Computed maximum atomic spin moment and gap between filled and empty levels of point defects in crystals that contain hafnium

For 12 point defects in crystals that contain hafnium, the maximum atomic spin moment and gap between filled and empty levels were calculated with PBEsol using SIESTA, and the results are collected in the table. The crystal structures had been relaxed beforehand with r2SCAN.

| crystal | crystal structure | defect | max. spin moment of an atom (μB) | gap between filled and empty levels (eV) |
|---|---|---|---|---|
| HfSiO4 | I4_1/amd | Br-doped, cell of 36 atoms | 0.35 | 0.822 |
| La4Zr3HfO14 | R-3m | H-doped, cell of 44 atoms | 0.20 | 0.470 |
| ZrHfO4 | I-4m2 | Zr vacancy, cell of 29 atoms | 0.66 | 0.228 |
| Hf2N2O | C2/m | 8.33% C | 0.33 | 0.226 |
| HfWO5 | Cc | Ta-doped, cell of 28 atoms | 0.52 | 0.219 |
| Hf3Ge3N8 | Imm2 | C-doped, cell of 28 atoms | 0.53 | 0.186 |
| ZrHfSi2O8 | P-4m2 | 12.5% N | 0.80 | 0.181 |
| HfO2 | P2_1/c | 12.5% N | 0.58 | 0.123 |
| ZrHfGe2O8 | I-4 | Sb-doped, cell of 24 atoms | 0.25 | 0.000 |
| HfSiSn2O8 | Immm | Sn vacancy, cell of 23 atoms | 0.54 | 0.000 |
| Sr2HfSnO6 | I4/m | In-doped, cell of 40 atoms | 0.09 | 0.000 |
| Zr3HfO8 | P-42m | 16.7% Y | 0.07 | 0.000 |

The largest maximum atomic spin moment in the table was found for ZrHfSi2O8 with 12.5% N (0.80 μB), the smallest maximum atomic spin moment for Zr3HfO8 with 16.7% Y (0.07 μB). Within this set, knowing the gap between filled and empty levels of a crystal said little about its maximum atomic spin moment. Although their gap between filled and empty levels was almost equal, at 0.228 eV for the Zr vacancy in ZrHfO4 and 0.226 eV for Hf2N2O with 8.33% C, the maximum atomic spin moment differed clearly, with 0.66 μB for the Zr vacancy in ZrHfO4 and 0.33 μB for Hf2N2O with 8.33% C. Among the crystals in the table, 3 contain silicon. Their mean maximum atomic spin moment came to 0.56 μB, while the remaining crystals averaged 0.36 μB.